For 12 crystals of space group P2/m that contain sulfur, the lattice parameter b and lattice parameter a were calculated with optB88-vdW in CP2K 2026.2 and are given below.

```
crystal     b (Å)  a (Å)
TaReW2S8   3.2604  5.639
ZrWS4      3.4372  5.883
TaPtS4     3.5378  5.692
GeSeS      3.5721  6.009
TaSnS4     3.5889  5.696
HfSnS4     3.6755  5.826
HfSeS      3.6983  6.100
SnSeS      3.8405  6.003
Ge4Te2SeS  4.1437  7.161
ZnHgPb6S8  4.3211  7.355
Sn4Te2SeS  4.4270  7.672
Pb4Te2SeS  4.5246  7.838
```

The largest lattice parameter b belongs to Pb4Te2SeS and the smallest lattice parameter b to TaReW2S8. A larger lattice parameter b mostly goes with a larger lattice parameter a. TaSnS4 has a larger lattice parameter b than ZrWS4, 3.5889 Å against 3.4372 Å, but a smaller lattice parameter a, 5.696 Å against 5.883 Å. This runs against the trend. Averaged over the 3 crystals that contain tellurium, the lattice parameter b is 4.3651 Å, against 3.6591 Å for the rest. In the series Ge4Te2SeS 4.1437 Å, Sn4Te2SeS 4.4270 Å, Pb4Te2SeS 4.5246 Å, one element moves down its group, and the lattice parameter b rises at each step.